We calculate the effective electron mass and minimum direct gap of 12 crystals of four elements with r2SCAN+rVV10 in VASP, and the following table reports the results. All structures enter these calculations after a prior relaxation with PBE. The mean atomic mass does not come from the calculations. It follows directly from the formula.

```
crystal	mean atomic mass (u)	electron mass (mₑ)	minimum direct gap (eV)
NaLaW2O8 (I-4)	54.8	1.80	4.5
LaY2ScO6 (R3)	45.8	0.74	4.9
Ba2SrHf3O9 (P-3m1)	69.4	0.48	4.4
LuYAl2O6 (P4/mmm)	41.4	0.47	3.7
ScPb2BiO6 (Fm-3m)	76.4	0.45	2.3
LuAl2BiO6 (P4/mmm)	53.4	0.43	3.4
Sr2ZrPbO6 (C2/m)	57.0	0.38	2.4
ScAlGa2O6 (R3)	30.7	0.37	4.4
NaMn2InSe4 (I-42m)	70.4	0.35	2.1
Ba3ZrSn2O9 (P4/mmm)	59.0	0.26	2.2
AlGa2P2N (Imm2)	40.4	0.14	0.7
Al2GaInSe6 (R3)	71.2	0.07	0.6
```

- For the effective electron mass, NaLaW2O8 marks the upper end of the table at 1.80 mₑ, and Al2GaInSe6 marks the lower end at 0.07 mₑ.
- A larger minimum direct gap tends to go with a larger effective electron mass in this table.
- Compare ScAlGa2O6 with ScPb2BiO6. The minimum direct gap of ScAlGa2O6 is larger (4.4 eV against 2.3 eV), while its effective electron mass is smaller (0.37 mₑ against 0.45 mₑ).
- Averaged over the 9 crystals that contain oxygen, the effective electron mass is 0.60 mₑ. For the rest of the table it is 0.19 mₑ.

Not every crystal in this set is known to be makeable, since calculations of this kind do not decide the question. Some exist only on paper.